Calculations with MACE-MPA-0, performed in MACE, provide the bulk modulus, density and Young's modulus of 17 crystals of space group R-3m that contain gallium, which are shown in the table.

| crystal | bulk modulus (GPa) | density (g/cm³) | Young's modulus (GPa) |
|---|---|---|---|
| YSc2Ga2N5 | 182.08 | 5.7 | 215.0 |
| MgGa2Sb2 | 40.44 | 5.0 | 40.6 |
| Ga2Fe3Mo3 | 190.05 | 9.1 | 145.5 |
| Ga4C3 | 144.59 | 6.0 | 162.6 |
| GaAuS2 | 76.30 | 6.6 | 67.2 |
| Ga2In3N5 | 179.58 | 7.9 | 227.9 |
| MgGa2P2 | 71.35 | 3.8 | 90.6 |
| Zn2Ga3InO8 | 158.79 | 6.1 | 180.8 |
| Y2AlGa2N5 | 175.45 | 6.1 | 171.5 |
| Li4GaIn2As | 37.65 | 4.7 | 31.7 |
| Li4GaIn2Sb | 29.89 | 4.8 | 31.8 |
| AlGa | 70.99 | 4.6 | 45.9 |
| GaP | 84.26 | 4.0 | 104.6 |
| Li4GaIn2Bi | 27.62 | 5.5 | 31.5 |
| Mn2GaCo4Si | 185.91 | 8.1 | 256.8 |
| Al2Ga2CoAu | 91.55 | 7.2 | 89.2 |
| Ga2AsP | 82.56 | 5.7 | 106.0 |

The values of density span the interval between MgGa2P2, at 3.8 g/cm³, and Ga2Fe3Mo3, at 9.1 g/cm³. In general, the bulk modulus is higher where the density is higher, with some exceptions. A case that does not fit is that of Li4GaIn2Bi and MgGa2P2. The density is 5.5 g/cm³ for Li4GaIn2Bi and 3.8 g/cm³ for MgGa2P2, and the bulk modulus is 27.62 GPa and 71.35 GPa, so the crystal with the higher density here has the lower bulk modulus. In the series Li4GaIn2As 4.7 g/cm³, Li4GaIn2Sb 4.8 g/cm³, Li4GaIn2Bi 5.5 g/cm³, only one element changes, moving down a group of the periodic table, and the density rises at each step.